## Point defects in crystals that contain oxygen: maximum gap near the Fermi level and maximum atomic spin moment

The following table gives maximum gap near the Fermi level and maximum atomic spin moment for 15 point defects in crystals that contain oxygen. Each value is a calculated one. The method is SCAN+rVV10, and the program is VASP 6.6.1. A separate relaxation with r2SCAN gave the crystal structures used here.

```json
[
  {"crystal": "HfO2", "crystal structure": "P2_1/c", "defect": "12.5% Cd", "max. gap near the Fermi level (eV)": 4.047, "max. spin moment of an atom (μB)": 0.466},
  {"crystal": "ZrO2", "crystal structure": "P2_1/c", "defect": "6.25% Lu", "max. gap near the Fermi level (eV)": 4.031, "max. spin moment of an atom (μB)": 0.097},
  {"crystal": "ZrSi3O8", "crystal structure": "Cmmm", "defect": "Si vacancy (site 2 of 2), cell of 23 atoms", "max. gap near the Fermi level (eV)": 3.833, "max. spin moment of an atom (μB)": 0.654},
  {"crystal": "CaTaAlO5", "crystal structure": "C2/c", "defect": "Cd-doped, cell of 32 atoms", "max. gap near the Fermi level (eV)": 3.618, "max. spin moment of an atom (μB)": 0.256},
  {"crystal": "Ba3V2O8", "crystal structure": "R-3m", "defect": "Hf-doped, cell of 26 atoms", "max. gap near the Fermi level (eV)": 3.340, "max. spin moment of an atom (μB)": 0.358},
  {"crystal": "LaAlO3", "crystal structure": "R-3c", "defect": "Cu-doped, cell of 70 atoms", "max. gap near the Fermi level (eV)": 2.781, "max. spin moment of an atom (μB)": 1.036},
  {"crystal": "LaGaO3", "crystal structure": "R-3c", "defect": "Hg-doped, cell of 30 atoms", "max. gap near the Fermi level (eV)": 2.739, "max. spin moment of an atom (μB)": 0.204},
  {"crystal": "SiO2", "crystal structure": "P4_2/mnm", "defect": "P-doped, cell of 24 atoms", "max. gap near the Fermi level (eV)": 2.699, "max. spin moment of an atom (μB)": 0.361},
  {"crystal": "LaNbO4", "crystal structure": "I4_1/a", "defect": "Re-doped, cell of 48 atoms", "max. gap near the Fermi level (eV)": 2.283, "max. spin moment of an atom (μB)": 1.430},
  {"crystal": "Ag2SO3", "crystal structure": "P2_1/c", "defect": "Bi-doped, cell of 48 atoms", "max. gap near the Fermi level (eV)": 2.022, "max. spin moment of an atom (μB)": 0.151},
  {"crystal": "GeO2", "crystal structure": "rutile", "defect": "Nb-doped, cell of 24 atoms", "max. gap near the Fermi level (eV)": 1.931, "max. spin moment of an atom (μB)": 0.748},
  {"crystal": "Ta2O5", "crystal structure": "Cmmm", "defect": "Na-doped, cell of 28 atoms", "max. gap near the Fermi level (eV)": 1.349, "max. spin moment of an atom (μB)": 0.678},
  {"crystal": "SnPb3O6", "crystal structure": "R-3", "defect": "16.7% In", "max. gap near the Fermi level (eV)": 1.167, "max. spin moment of an atom (μB)": 0.112},
  {"crystal": "InAgO2", "crystal structure": "R-3m", "defect": "Zn-doped, cell of 28 atoms", "max. gap near the Fermi level (eV)": 0.726, "max. spin moment of an atom (μB)": 0.088},
  {"crystal": "Ag3SeNO3", "crystal structure": "R3c", "defect": "Sn-doped, cell of 32 atoms", "max. gap near the Fermi level (eV)": 0.473, "max. spin moment of an atom (μB)": 0.211}
]
```

We find no clear link between the maximum atomic spin moment and the maximum gap near the Fermi level here. Re-doped LaNbO4 has the largest maximum atomic spin moment in the table, 1.430 μB. Zn-doped InAgO2 has the smallest, 0.088 μB. Among these crystals, 3 contain lanthanum. Their mean maximum atomic spin moment is 0.890 μB. For the rest it is 0.348 μB.